Each row of the table is one of 9 films that contain gallium, and the columns give the mean nearest-neighbour distance and surface energy. These values were obtained by calculation with PBE in the unnamed plane-wave code.

```
crystal	crystal structure	film	mean nearest-neighbour distance (Å)	surface energy (J/m²)
GaIn4Sb5(100)	I-4m2	4.6 Å	2.783	0.31
Al3Ga2(010)	C2/m	8.8 Å	2.777	0.77
GaSb(110)	zinc blende	13.2 Å	2.679	0.45
AlGaInBSb4(010)	Cm	8.5 Å	2.496	0.26
Ga6Sb2AsP3(100)	C2	12.3 Å	2.440	0.48
Ga2In3As2P3(010)	Cm	4.1 Å	2.413	0.42
Li4GaNi5(110)	P4/m	4.4 Å	2.409	1.15
AlGa2P3(010)	Imm2	5.8 Å	2.359	0.79
Ga3AlN4(010)	C2/m	4.5 Å	2.043	2.21
```

Of all the crystals listed, Ga3AlN4(010) has the highest surface energy and AlGaInBSb4(010) the lowest surface energy, with 2.21 J/m² and 0.26 J/m². Sort the rows by surface energy and the mean nearest-neighbour distance mostly drops as you go, so a higher surface energy usually means a smaller mean nearest-neighbour distance. Al3Ga2(010) and Ga2In3As2P3(010) run against this tendency. Al3Ga2(010) has the higher surface energy of the two (0.77 J/m² and 0.42 J/m²), while its mean nearest-neighbour distance is larger (2.777 Å and 2.413 Å). The 4 crystals that contain antimony have a mean surface energy of 0.38 J/m². For the others the mean is 1.07 J/m².